Calculated mean nearest-neighbour distance, maximum zone-centre phonon frequency without LO shift and formation energy for a set of crystals of three elements

We report mean nearest-neighbour distance, maximum zone-centre phonon frequency without LO shift and formation energy of 13 crystals of three elements, all computed with PBEsol using the unnamed plane-wave code.

```
crystal               mean nearest-neighbour distance (Å)  max. phonon at Γ, no LO shift (cm⁻¹)  formation energy (eV/atom)
CsAg2I3 (Cmcm)                                      2.978                                153.42                      -0.829
Cs2PtBr6 (Fm-3m)                                    2.761                                231.49                      -1.221
MnFe2Pt5 (I4/mmm)                                   2.703                                244.19                      -0.183
LaAl2As2 (P-3m1)                                    2.622                                292.38                      -0.575
WMoSi (half-Heusler)                                2.564                                270.48                       0.536
Al4CoIr2 (R-3m)                                     2.499                                368.38                      -0.729
Ni2BiBr (P-4m2)                                     2.433                                242.08                       0.216
AlBSb2 (P3m1)                                       2.403                                540.26                       0.333
Co2SiGe (P2_1)                                      2.320                                422.01                      -0.490
Tl2SiF6 (Fm-3m)                                     1.996                                696.74                      -2.646
RuW3N4 (P3m1)                                       1.990                                739.00                      -0.077
CaTiO3 (P4mm)                                       1.967                                658.35                      -3.199
Li3PO4 (Pnma)                                       1.690                               1122.84                      -2.459
```

Li3PO4 has the highest maximum zone-centre phonon frequency without LO shift (1122.84 cm⁻¹), CsAg2I3 the lowest (153.42 cm⁻¹). Where the mean nearest-neighbour distance is larger, the maximum zone-centre phonon frequency without LO shift is usually lower. Counter to this, the maximum zone-centre phonon frequency without LO shift of LaAl2As2 (292.38 cm⁻¹) is higher than that of Ni2BiBr (242.08 cm⁻¹), although LaAl2As2 has the larger mean nearest-neighbour distance (2.622 Å against 2.433 Å).